We calculated the electron affinity, band gap and ionisation energy of 6 films that contain gallium. The method was LDA, and the program was VASP 6.6.1. The results fill the table below. The structures themselves were not relaxed here. That was done before, with PBEsol.

```
crystal           crystal structure    film  electron affinity (eV)  band gap (eV)  ionisation energy (eV)
Ga2SbAs(11-20)                  R3m   4.2 Å                     4.1            1.1                   5.204
AlGaInAs3(11-20)               P3m1  10.3 Å                     4.5            0.8                   5.233
AlGaSbAs(11-20)                P3m1   6.3 Å                     4.8            0.4                   5.243
GaN(10-10)                 wurtzite   8.3 Å                     4.4            1.6                   6.031
LiGaS2(010)                  Pna2_1  11.8 Å                     3.8            2.8                   6.553
GaInO3(100)                    C2/m  12.7 Å                     5.3            1.8                   7.059
```

At the top for ionisation energy stands GaInO3(100), with 7.059 eV. At the bottom stands Ga2SbAs(11-20), with 5.204 eV. There is a clear trend. A higher ionisation energy tends to come with a larger band gap. A few crystals may break it. The tendency does not hold for AlGaSbAs(11-20) and Ga2SbAs(11-20). With 5.243 eV against 5.204 eV, AlGaSbAs(11-20) has the higher ionisation energy, but with 0.4 eV against 1.1 eV, its band gap is smaller.